# Crystals of space group Ima2 that contain nitrogen and their calculated lattice parameter b, density, volume per atom and formation energy

The table below lists 8 crystals of space group Ima2 that contain nitrogen with their lattice parameter b, density, volume per atom and formation energy. All of these values come from PET-OMAD-S calculations run in UPET.

| crystal | b (Å) | density (g/cm³) | volume per atom (Å³) | formation energy (eV/atom) |
|---|---|---|---|---|
| ZrSnN2 | 8.161 | 5.83 | 16.96 | −0.7911 |
| HfSnN2 | 8.097 | 8.13 | 16.61 | −0.8436 |
| TiSnN2 | 7.901 | 5.47 | 14.76 | −0.7804 |
| YAlN2 | 6.830 | 4.26 | 14.03 | −1.2944 |
| GeSnN2 | 7.731 | 6.59 | 13.81 | −0.0338 |
| ZnGeN2 | 7.342 | 5.20 | 13.26 | 0.1139 |
| GaAlN2 | 6.276 | 4.74 | 10.93 | −1.0396 |
| SnCN2 | 7.376 | 6.17 | 10.68 | 0.6455 |

If you scan the volume per atom column, the top value belongs to ZrSnN2 with 16.96 Å³ and the bottom value to SnCN2 with 10.68 Å³. The lattice parameter b and the volume per atom mostly go up together here. Where the lattice parameter b is larger, the volume per atom is usually larger too. Not every pair fits. For SnCN2 the lattice parameter b is 7.376 Å and for YAlN2 it is 6.830 Å, so SnCN2 is ahead there. Its volume per atom, however, is smaller: 10.68 Å³ for SnCN2, 14.03 Å³ for YAlN2. Going down a group doesn't give a clean trend this time: TiSnN2 14.76 Å³, ZrSnN2 16.96 Å³, HfSnN2 16.61 Å³. The volume per atom goes up at some steps and down at others.